# Sheets that contain platinum: calculated band gap and electron affinity

Consider the 7 sheets that contain platinum in the table below, whose band gap and electron affinity have been obtained from rev-vdW-DF2 calculations run in CP2K 2026.2. Before these calculations, the structures were relaxed with PBE+D3(BJ), a different method.

```
crystal             form  band gap (eV)  electron affinity (eV)
PtSnSe4     single layer           0.85                    4.79
HfPtS4          2 layers           0.99                    5.20
Pt3SnSe6S2      2 layers           0.64                    4.81
PtSe2           2 layers           0.22                    4.71
PtS2            2 layers           0.78                    4.81
Pt2SnSe6        2 layers           0.77                    4.70
PtSn2Se4S2  single layer           1.04                    4.88
```

Broadly speaking, the crystals with a larger band gap are also those with a larger electron affinity, though the link is a tendency rather than a rule. One exception is PtSnSe4 compared with Pt3SnSe6S2. Its band gap of 0.85 eV exceeds the 0.64 eV of Pt3SnSe6S2, while its electron affinity of 4.79 eV is smaller than the 4.81 eV of Pt3SnSe6S2. The electron affinity is largest for HfPtS4, at 5.20 eV, and smallest for Pt2SnSe6, at 4.70 eV. Among the crystals, 4 contain sulfur. Their mean electron affinity is 4.92 eV, against 4.73 eV for the others.